We calculated the defect formation energy and maximum shift of a host atom of 10 molybdenum interstitials. The method was PBE+D3(BJ). The program was VASP. The results are collected in the table below.

\begin{tabular}{lrrrr}
\hline
crystal & crystal structure & defect & defect formation energy (eV) & max. shift of a host atom (Å) \\
\hline
W3MoS8 & P-6m2 & Mo interstitial, cell of 49 atoms & 2.89 & 0.967 \\
MoSeS & P3m1 & Mo interstitial, cell of 37 atoms & 3.09 & 1.504 \\
TaWMo2Se8 & Pmm2 & Mo interstitial, cell of 25 atoms & 3.93 & 0.226 \\
WMoO4 & P-6m2 & Mo interstitial, cell of 25 atoms & 4.75 & 0.850 \\
Mo2SeS3 & P-3m1 & Mo interstitial, cell of 37 atoms & 3.16 & 1.494 \\
MoS2 & P6\_3/mmc & Mo interstitial, cell of 25 atoms & 5.11 & 0.955 \\
WMoS4 & P-6m2 & Mo interstitial, −3\% biaxial strain in the (0001) plane, cell of 25 atoms & 2.60 & 0.954 \\
NbW2MoSe8 & Pmm2 & Mo interstitial, cell of 25 atoms & 1.58 & 1.022 \\
Mo2Se3S & P3m1 & Mo interstitial, cell of 25 atoms & 3.02 & 1.028 \\
MoSe2 & P6\_3/mmc & Mo interstitial, cell of 25 atoms & 4.97 & 1.034 \\
\hline
\end{tabular}

Next, compare the maximum shift of a host atom with the defect formation energy. In this table, the two show no clear relation. The defect formation energy is highest for the Mo interstitial in MoS2. Its value is 5.11 eV. The defect formation energy is lowest for the Mo interstitial in NbW2MoSe8. Its value is 1.58 eV. Look at the Mo interstitial in MoS2 and the Mo interstitial in WMoS4. They nearly share the same maximum shift of a host atom: 0.955 Å against 0.954 Å. But the defect formation energy of the Mo interstitial in MoS2 is 5.11 eV, while that of the Mo interstitial in WMoS4 is 2.60 eV.

All defects here are neutral. Their energies assume that atoms are exchanged with the pure elements.